Band gap, density and volume per atom: crystals that contain germanium

This table holds calculated band gap, density and volume per atom for 11 crystals that contain germanium. The method is r2SCAN+D3(BJ), and the program is VASP 6.6.1. The mean atomic mass is read off the formula. It is not an output of the calculations.

```
crystal     structure  band gap (eV)  mean atomic mass (u)  density (g/cm³)  volume per atom (Å³)
CaGeH6            R-3           1.02                 14.84              2.5                 9.844
GeC         rock salt           0.00                 42.32              6.9                10.122
GeSiC2         P6_3mc           2.68                 31.18              4.7                11.088
GeSiC2           P3m1           2.62                 31.18              4.7                11.093
Rb2GeF6         P-3m1           7.10                 39.73              4.3                15.273
MgGeP2           R-3m           0.00                 39.72              3.8                17.340
MgGeAs2          R-3m           0.00                 61.69              5.3                19.488
GeP              R-3m           0.00                 51.80              4.0                21.609
InGeP        P6_3/mmc           0.00                 72.81              5.5                21.939
ZrGeTe4        Cmc2_1           0.47                112.38              6.3                29.822
SiGeBi2Cl2       Pmm2           0.00                 98.26              5.3                30.605
```

The volume per atom ranges from 9.844 Å³ for CaGeH6 up to 30.605 Å³ for SiGeBi2Cl2. Crystals with a larger volume per atom mostly have a higher mean atomic mass too. GeC and GeSiC2 (P3m1) are one counterexample. The volume per atom of GeSiC2 (P3m1) (11.093 Å³) is larger than that of GeC (10.122 Å³), but the mean atomic mass of GeSiC2 (P3m1) (31.18 u) is lower than that of GeC (42.32 u).